**Computed elastic constant C12, elastic constant C44 and density for crystals of 5 elements**

For 11 crystals of 5 elements, the elastic constant C12, elastic constant C44 and density were calculated with PET-OMAD-S using UPET. The results are tabulated below.

| crystal | C12 (GPa) | C44 (GPa) | density (g/cm³) |
|---|---|---|---|
| TaV2WCN3 (P3m1) | 170.04 | 223.2 | 11.3 |
| TiNbAl4CuRu (P-4m2) | 154.07 | 35.3 | 5.8 |
| Ti8VAlC3N3 (P3m1) | 123.94 | 68.3 | 5.0 |
| ZnCuAgSiS4 (I-4) | 67.11 | 38.3 | 4.3 |
| HfCuAgHgS4 (I-4) | 64.39 | 19.7 | 6.4 |
| ZnBeGeSnP4 (I-4) | 56.02 | 59.7 | 4.1 |
| Zn3Hg3TeSe2S3 (P31m) | 46.06 | 16.1 | 6.6 |
| CsLuScAsC (P4mm) | 42.70 | 1.9 | 4.9 |
| Mg2Zn3CdSe5S (P3m1) | 42.45 | 13.7 | 4.5 |
| Ca3Zn2CdSe3S3 (P31m) | 39.52 | 0.4 | 3.5 |
| Ga2In2Bi2SbAs (R3m) | 30.04 | 16.7 | 6.5 |

A higher elastic constant C44 tended to go with a higher elastic constant C12 in this table. Ga2In2Bi2SbAs and CsLuScAsC were one exception. Although Ga2In2Bi2SbAs had the higher elastic constant C44 (16.7 GPa, against 1.9 GPa for CsLuScAsC), its elastic constant C12 of 30.04 GPa was lower than the 42.70 GPa of CsLuScAsC. ZnBeGeSnP4 and TiNbAl4CuRu also went against the trend. ZnBeGeSnP4 had the higher elastic constant C44 of the two (59.7 GPa against 35.3 GPa), but its elastic constant C12 was lower, at 56.02 GPa against 154.07 GPa for TiNbAl4CuRu. Mean elastic constant C44: 97.8 GPa for the 3 crystals that contain carbon, 25.0 GPa for the others.